Calculated band gap, ionisation energy and electron affinity for films that contain oxygen

The band gap, ionisation energy and electron affinity tabulated here were calculated for 10 films that contain oxygen. The calculations used revPBE and were run in Quantum ESPRESSO. Prior to these calculations, all structures had been relaxed using PBE.

| crystal | crystal structure | film | band gap (eV) | ionisation energy (eV) | electron affinity (eV) |
|---|---|---|---|---|---|
| Zn2CdO3(110) | – | 10 Å, Cd at the surface | 0.45 | 5.11 | 4.7 |
| KLaPdO3(100) | C2/m | 19.6 Å | 0.33 | 2.73 | 2.4 |
| ZnO(110) | – | 10 Å, Zn at the surface | 1.25 | 5.85 | 4.6 |
| ScAlGa2O6(100) | – | 12 Å, Sc at the surface | 3.44 | 6.38 | 2.9 |
| AlGa2InO6(100) | – | 12 Å, In at the surface | 2.39 | 6.47 | 4.1 |
| SiO2(001) | rutile | 5.4 Å | 4.27 | 7.75 | 3.5 |
| ZrHfO4(010) | Cmmm | 13.8 Å | 3.50 | 7.19 | 3.7 |
| Y2O3(11-20) | P-3m1 | 11.0 Å | 2.73 | 4.16 | 1.4 |
| La2O3(0001) | P-3m1 | 12.4 Å | 3.99 | 5.42 | 1.4 |
| AlGaO3(100) | – | 12 Å, Al at the surface | 3.10 | 6.69 | 3.6 |

At 4.27 eV, the band gap of SiO2(001) exceeds that of every other entry, and at 0.33 eV, the band gap of KLaPdO3(100) is below all the rest. The band gap and the ionisation energy broadly rise together: entries whose band gap is larger mostly have an ionisation energy that is higher too. One departure from the trend involves La2O3(0001) and AlGa2InO6(100). The band gap is 3.99 eV for La2O3(0001) and 2.39 eV for AlGa2InO6(100), whereas the ionisation energy is 5.42 eV and 6.47 eV respectively, so the ionisation energy of La2O3(0001) is lower despite its larger band gap.